Calculated density of states near the Fermi level, change in volume per atom and distance to the site's neighbours for point defects in crystals that contain phosphorus

The table below lists the density of states near the Fermi level, change in volume per atom and distance to the site's neighbours of 12 point defects in crystals that contain phosphorus, all calculated with PBEsol in VASP.

\begin{tabular}{lrrrrr}
\hline
crystal & crystal structure & defect & DOS within 0.4 eV of the Fermi level (states/eV per atom) & change in volume (\%) & mean distance to neighbours (Å) \\
\hline
Mg4PbAs2P2 & P4/mmm & Si-doped, cell of 36 atoms & 0.45 & -0.104 & 3.13 \\
In2AsP & R-3m & 25\% Si & 0.44 & -0.355 & 2.82 \\
ScP & rock salt & Si-doped, cell of 32 atoms & 0.20 & 0.504 & 2.67 \\
ZrNiP2 & P4/nmm & S-doped, cell of 32 atoms & 0.49 & 0.250 & 2.67 \\
ZrRuP & Pnma & 25\% O & 0.63 & -1.453 & 2.63 \\
TaNb3As2P2 & Cm & 16.7\% S & 0.25 & -0.227 & 2.52 \\
MoP & WC type & Nb-doped, +1.2\% biaxial strain in the (0001) plane, cell of 36 atoms & 0.42 & 0.330 & 2.48 \\
NbP & WC type & 5.56\% Cr, +1.5\% biaxial strain in the (0001) plane & 0.34 & -0.795 & 2.45 \\
WP & WC type & 25\% S & 0.39 & -0.135 & 2.45 \\
Mg2ZnSi2GeP6 & Cm & 16.7\% S & 0.18 & 0.128 & 2.38 \\
InBP2 & P3m1 & Zn-doped, cell of 36 atoms & 0.15 & -2.229 & 2.30 \\
Al4PN3 & P3m1 & 16.7\% C & 0.10 & 0.964 & 1.94 \\
\hline
\end{tabular}

Going up in density of states near the Fermi level, the distance to the site's neighbours mostly goes up as well: a higher density of states near the Fermi level tends to come with a larger distance to the site's neighbours. It doesn't hold for Nb-doped MoP and Si-doped ScP. With 0.42 states/eV per atom against 0.20 states/eV per atom, Nb-doped MoP has the higher density of states near the Fermi level of the two, yet its distance to the site's neighbours (2.48 Å) is smaller than that of Si-doped ScP (2.67 Å). The 3 crystals that contain arsenic have a mean distance to the site's neighbours of 2.82 Å. The rest come to 2.44 Å.